**Band gaps for a set of crystals of space group R3**

The table lists the band gaps of 9 crystals of space group R3, calculated with WC in GPAW. All structures had first been relaxed, using PBEsol. The mean atomic mass follows directly from each formula. With WC, calculated band gaps tend to fall short of measured ones.

| crystal | band gap (eV) | mean atomic mass (u) |
|---|---|---|
| Si7Ge | 0.00 | 33.7 |
| AlGa5P6 | 1.44 | 46.8 |
| AlGa2InO6 | 2.62 | 37.7 |
| Mg2SiGeO6 | 4.66 | 24.5 |
| Ti2GaCuS6 | 0.23 | 42.1 |
| InNi2BiO6 | 0.00 | 53.7 |
| Ti2GaCuSe6 | 0.00 | 70.3 |
| Ti2GaCuO6 | 1.00 | 32.5 |
| Ta5NbN6 | 0.00 | 90.1 |

The series Ti2GaCuO6 1.00 eV, Ti2GaCuS6 0.23 eV, Ti2GaCuSe6 0.00 eV replaces one element by the next in its group, and each step lowers the band gap. As a rule, where the mean atomic mass is higher, the band gap is smaller. One exception is AlGa5P6. Its mean atomic mass is higher than that of Si7Ge, 46.8 u against 33.7 u, but its band gap is larger, 1.44 eV against 0.00 eV. The mean band gap is 2.07 eV among the 4 crystals that contain oxygen and 0.33 eV among the rest.